### Summary of defect formation energy, outward shift of the neighbours, density of states near the Fermi level and maximum shift of a host atom for point defects in crystals that contain titanium

Listed below are 14 point defects in crystals that contain titanium together with their defect formation energy, outward shift of the neighbours, density of states near the Fermi level and maximum shift of a host atom. Each value comes from a calculation with PBEsol in the unnamed code.

```
crystal     crystal structure                                                                                      defect  defect formation energy (eV)  mean outward shift of neighbours (Å)  DOS within 0.4 eV of the Fermi level (states/eV per atom)  max. shift of a host atom (Å)
TiB2                   P6/mmm                                                                 B vacancy, cell of 23 atoms                           3.7                                  0.02                                                       0.26                          0.027
HfTi2CN2                 Imm2                                                   N vacancy (site 1 of 2), cell of 29 atoms                           2.8                                  0.08                                                       0.34                          0.101
Ti2SnC               P6_3/mmc                      Sn vacancy, +1.6% biaxial strain in the (0001) plane, cell of 31 atoms                           2.1                                  0.00                                                       0.54                          0.038
ZrTi3Si4                   Pm                                           Zr-on-Ti antisite (site 2 of 3), cell of 32 atoms                          −0.1                                  0.05                                                       0.38                          0.074
TiPd5Si                P4/mmm                                                 Pd vacancy (11-fold site), cell of 27 atoms                           2.3                                 −0.04                                                       0.55                          0.077
Hf2TiVO8                 P2/m                                         O vacancy (next to 2 Hf and 1 Ti), cell of 23 atoms                           5.7                                  0.09                                                       0.34                          0.175
ZrHfTi4N6                C2/m                                           Hf-on-Ti antisite (site 1 of 2), cell of 24 atoms                           0.2                                  0.04                                                       0.36                          0.046
TiAl2NiCu4               Pmmm                           Ni-on-Al antisite (next to 2 Al, 8 Cu and 2 Ti), cell of 32 atoms                          −0.1                                 −0.04                                                       0.62                          0.121
Ti3MoSi4                 Pmmm  Mo-on-Ti antisite (site 3 of 3), −1.5% biaxial strain in the (010) plane, cell of 32 atoms                           1.3                                 −0.01                                                       0.63                          0.064
Ti3CN2                   Immm                                                                 C vacancy, cell of 29 atoms                           0.8                                  0.10                                                       0.35                          0.115
TiSi                     Pnma                                                                Si vacancy, cell of 31 atoms                           3.1                                 −0.02                                                       0.55                          0.129
Ti2CN                    Pmmn                                                                 C vacancy, cell of 31 atoms                           0.9                                  0.11                                                       0.31                          0.119
TiTaNb2C4                P2/m                                                  Nb vacancy (site 1 of 2), cell of 31 atoms                           5.7                                  0.03                                                       0.28                          0.075
TiPtSi2                    Pm                                           Pt-on-Ti antisite (site 2 of 4), cell of 32 atoms                          −0.8                                  0.00                                                       0.56                          0.092
```

In most cases, a higher density of states near the Fermi level goes together with a smaller outward shift of the neighbours. Compare the C vacancy in Ti3CN2 and the B vacancy in TiB2: the density of states near the Fermi level is higher for the C vacancy in Ti3CN2 (0.35 states/eV per atom as opposed to 0.26 states/eV per atom), yet the outward shift of the neighbours of the C vacancy in Ti3CN2 is larger, at 0.10 Å against 0.02 Å. Averaged over the 5 crystals that contain silicon, the density of states near the Fermi level is 0.53 states/eV per atom, compared with 0.38 states/eV per atom for the rest. For these defects, which are neutral, the energies are based on exchanging atoms with the pure elements.